Band gap on the k-point mesh and net spin moment per atom computed for crystals that contain nickel

For 18 crystals that contain nickel, band gap on the k-point mesh and net spin moment per atom were calculated with PBE+U using VASP 6.6.1 and are tabulated below. Zero stands for any gap under 0.1 eV.

| crystal | structure | gap on the k-point mesh (eV) | net moment per atom (μB) |
|---|---|---|---|
| GdCoNi8Si2 | I4_1/amd | 0.00 | 0.51 |
| Mn5Ni3O12 | Im-3 | 0.22 | 0.05 |
| GdLuNi8B2 | P6/mmm | 0.00 | 0.59 |
| Ba2Y2Ni4O11 | Cmmm | 0.00 | 0.21 |
| MnNi3Cu4O8 | R-3m | 0.00 | 0.44 |
| NaNbNiO4 | P4_322 | 3.04 | 0.00 |
| Na2AlNiF7 | Imma | 5.67 | 0.00 |
| Na5Ni9O16 | P2/m | 0.11 | 0.17 |
| LuTlNi6O8 | Pm-3 | 0.00 | 0.59 |
| Ca4EuNi5 | P2_1/m | 0.00 | 0.70 |
| GdNi5As3 | Cmcm | 0.00 | 0.00 |
| NiPb2B2O6 | P2_1/c | 2.90 | 0.00 |
| Gd2NiAsP | P6_3/mmc | 0.00 | 2.85 |
| SrCoNiF7 | C2 | 1.64 | 0.00 |
| Gd3Ni2Au | Pnma | 0.00 | 3.68 |
| NiMoO4 | C2/m | 3.24 | 0.33 |
| Li4Ni3O3F4 | I4/mmm | 3.73 | 0.00 |
| GdNi9Si2 | I4_1/amd | 0.00 | 0.58 |

Averaged over the 6 crystals that contain gadolinium, the net spin moment per atom is 1.37 μB. Over the others it is 0.21 μB. Where the band gap on the k-point mesh is larger, the net spin moment per atom is mostly smaller. NiMoO4 is an exception: its band gap on the k-point mesh is larger than that of GdNi5As3 (3.24 eV against 0.00 eV), yet its net spin moment per atom is larger (0.33 μB against 0.00 μB).